Density, formation energy and mean nearest-neighbour distance in crystals of space group Cm, calculated values

Calculated data: density, formation energy and mean nearest-neighbour distance of 7 crystals of space group Cm. Method: r2SCAN. Program: VASP 6.6.1.

```
crystal     density (g/cm³)  formation energy (eV/atom)  mean nearest-neighbour distance (Å)
TaNb3As4               8.99                      −0.756                               2.6204
ZrTa3Nb2N3            11.58                      −1.130                               2.1549
TiVW2O8                7.28                      −2.463                               1.9240
Tl3AsSe2S              7.09                      −0.389                               2.6473
Ta5WN3                15.86                      −0.877                               2.1259
Tl3AsSeS2              6.90                      −0.396                               2.6094
GaIn3P4                4.60                      −0.388                               2.4583
```

Formation energy and mean nearest-neighbour distance tend to rise together. Where the formation energy is higher, the mean nearest-neighbour distance is mostly larger. GaIn3P4 goes against this: its formation energy is higher than that of TaNb3As4 (−0.388 eV/atom against −0.756 eV/atom), yet its mean nearest-neighbour distance is smaller (2.4583 Å against 2.6204 Å). Tl3AsSe2S has the largest mean nearest-neighbour distance in the table, 2.6473 Å. TiVW2O8 has the smallest mean nearest-neighbour distance, 1.9240 Å. Whether each crystal can be made is not shown by calculations like these. Some may exist only on paper.